**Calculated volume per atom, maximum atomic spin moment and formation energy of crystals of space group Pbam**

The table lists the volume per atom, maximum atomic spin moment and formation energy of 10 crystals of space group Pbam, which we calculate with PBE+U in VASP. Unlike the other columns, the mean atomic mass results from the formula alone.

```
crystal      volume per atom (Å³)  max. spin moment of an atom (μB)  mean atomic mass (u)  formation energy (eV/atom)
Eu5Sn2P6                     26.5                              6.73                    91                      -0.876
EuMoC4                       12.2                              6.74                    49                       0.484
V2Al2Bi2O9                   13.6                              1.85                    48                      -2.551
Mn2Ga2Sb2O9                  14.0                              3.84                    42                      -2.005
Sr2Ni2O5                     12.9                              1.47                    41                      -1.951
Mn2PdO4                      11.2                              4.57                    40                      -1.560
Cr4In2O9                     12.4                              2.94                    39                      -1.958
Mn2Al2Sb2O9                  12.9                              4.04                    37                      -2.305
V2Al2In2O9                   12.1                              1.04                    35                      -2.513
V2Al4O9                      11.7                              1.91                    24                      -2.951
```

Among the crystals, EuMoC4 reaches the largest maximum atomic spin moment with 6.74 μB, while V2Al2In2O9 shows the smallest maximum atomic spin moment with 1.04 μB. Crystals with a higher formation energy mostly have a larger maximum atomic spin moment as well. Sr2Ni2O5 departs from this tendency. Its formation energy is higher than that of Mn2Al2Sb2O9 (-1.951 eV/atom against -2.305 eV/atom), but its maximum atomic spin moment is smaller (1.47 μB against 4.04 μB).